## Table: minimum direct gap and mean nearest-neighbour distance for crystals of space group P6_3/mmc that contain oxygen

The table lists 10 crystals of space group P6_3/mmc that contain oxygen. For each, the minimum direct gap and mean nearest-neighbour distance come from LDA calculations run in CP2K.

| crystal | minimum direct gap (eV) | mean nearest-neighbour distance (Å) |
|---|---|---|
| ScInO3 | 2.41 | 2.0630 |
| MgO | 3.26 | 2.0073 |
| GaAgO2 | 1.88 | 2.0055 |
| NaAlO2 | 1.84 | 1.9518 |
| AlInO3 | 2.71 | 1.9243 |
| YAlO3 | 4.17 | 1.9094 |
| InCuO2 | 0.77 | 1.9039 |
| CuScO2 | 2.32 | 1.8776 |
| GaCuO2 | 1.78 | 1.8727 |
| AlCuO2 | 2.51 | 1.8580 |

In this table the mean nearest-neighbour distance and the minimum direct gap show no clear relation. YAlO3 has the largest minimum direct gap in the table (4.17 eV). The smallest minimum direct gap belongs to InCuO2 (0.77 eV).